The following table gives formation energy, density and mean nearest-neighbour distance for each of 12 crystals of space group Amm2, as calculated at the PBEsol level in GPAW.

\begin{tabular}{lrrr}
\hline
crystal & formation energy (eV/atom) & density (g/cm³) & mean nearest-neighbour distance (Å) \\
\hline
W3Mo3B2P2 & -0.307 & 12.13 & 2.2561 \\
Ni2CuAg3 & 0.180 & 10.21 & 2.5775 \\
CoPd5Si2Ge & -0.589 & 9.65 & 2.3856 \\
ZrSnPb2O6 & -2.010 & 8.51 & 2.0960 \\
Hf3Ti3Al2Ni & -0.292 & 8.34 & 2.6582 \\
CuBiS2 & -0.168 & 7.14 & 2.4859 \\
Ag2BrF & -0.553 & 6.92 & 2.5870 \\
Si2Ge3Pb2C & 0.350 & 6.40 & 2.2405 \\
CuAgO4 & 0.170 & 6.24 & 1.9575 \\
SrZrO3 & -3.345 & 5.35 & 2.1478 \\
Ga3InAs4 & -0.263 & 5.33 & 2.4840 \\
Mg6SnP & -0.109 & 2.85 & 2.8196 \\
\hline
\end{tabular}

For these crystals, knowing the mean nearest-neighbour distance says little about the formation energy. The highest formation energy in the table belongs to Si2Ge3Pb2C, at 0.350 eV/atom, and the lowest to SrZrO3, at -3.345 eV/atom.